**Computed transverse speed of sound, shear modulus, bulk modulus and maximum zone-centre phonon frequency without LO shift for crystals that contain phosphorus**

Below are 6 crystals that contain phosphorus. For each one the table gives the transverse speed of sound, shear modulus, bulk modulus and maximum zone-centre phonon frequency without LO shift, as calculated with MACE-MPA-0 in MACE.

| crystal | transverse speed of sound (km/s) | shear modulus (GPa) | bulk modulus (GPa) | max. phonon at Γ, no LO shift (cm⁻¹) |
|---|---|---|---|---|
| Ag6SbPTe6 (R3m) | 1.0 | 6.3 | 27.43 | 262.67 |
| Ga2In4As3P3 (Cm) | 2.4 | 27.2 | 61.60 | 333.76 |
| Ga5SbP4 (I-4) | 3.1 | 42.3 | 74.49 | 350.51 |
| AlGa2In3P6 (Cm) | 3.0 | 36.2 | 76.69 | 401.90 |
| Ga5As2P2N (R3m) | 2.5 | 29.7 | 75.07 | 533.79 |
| Al2In4PN5 (P3m1) | 2.9 | 46.6 | 112.57 | 683.69 |

On the whole, maximum zone-centre phonon frequency without LO shift and bulk modulus go together here: where the maximum zone-centre phonon frequency without LO shift is higher, the bulk modulus is usually higher too. Exceptions exist. Take Ga5As2P2N: its maximum zone-centre phonon frequency without LO shift, 533.79 cm⁻¹, is higher than that of AlGa2In3P6, 401.90 cm⁻¹. Yet its bulk modulus, 75.07 GPa, is lower than that of AlGa2In3P6, 76.69 GPa. At the top end of the maximum zone-centre phonon frequency without LO shift range sits Al2In4PN5 with 683.69 cm⁻¹, and at the bottom end sits Ag6SbPTe6 with 262.67 cm⁻¹.